The following table gives calculated net spin moment per atom and formation energy for 17 crystals of space group P-62m. The calculations used PBE+U as implemented in VASP 6.6.1. The mean atomic mass is determined by the formula and is independent of the calculations.

| crystal | mean atomic mass (u) | net moment per atom (μB) | formation energy (eV/atom) |
|---|---|---|---|
| GdMg2Cd2Pt | 104.3 | 1.24 | −0.458 |
| EuZnCd4 | 111.2 | 1.21 | −0.215 |
| GdCo3Ge2 | 79.9 | 1.16 | −0.407 |
| EuCo2NiSn2 | 94.3 | 1.08 | −0.169 |
| Ba3Mn3Fe2O12 | 44.0 | 0.95 | −1.987 |
| Sr4Co3F14 | 37.8 | 0.43 | −3.380 |
| Sr3Cr3B2O12 | 31.6 | 0.30 | −2.644 |
| Sr4Mn3F14 | 37.2 | 0.24 | −3.664 |
| Sr3V3B2O12 | 31.5 | 0.15 | −2.894 |
| Cs3V3C2O12 | 38.4 | 0.10 | −2.104 |
| Ba4Ni3F14 | 47.2 | 0.10 | −3.385 |
| Ca4Ni3F14 | 28.7 | 0.10 | −3.358 |
| K3V3B2O12 | 24.2 | 0.00 | −2.410 |
| Ba2Eu3Si7 | 77.3 | 0.00 | −0.475 |
| Gd2Zn6Ge3 | 84.1 | 0.00 | −0.374 |
| Gd2Cd6Si3 | 97.6 | 0.00 | −0.159 |
| Ba2Eu3Ge7 | 103.2 | 0.00 | −0.582 |

The mean atomic mass hardly distinguishes GdMg2Cd2Pt from Ba2Eu3Ge7, at 104.3 u and 103.2 u, whereas the net spin moment per atom differs clearly: 1.24 μB against 0.00 μB. The net spin moment per atom does not follow the mean atomic mass in any evident manner here.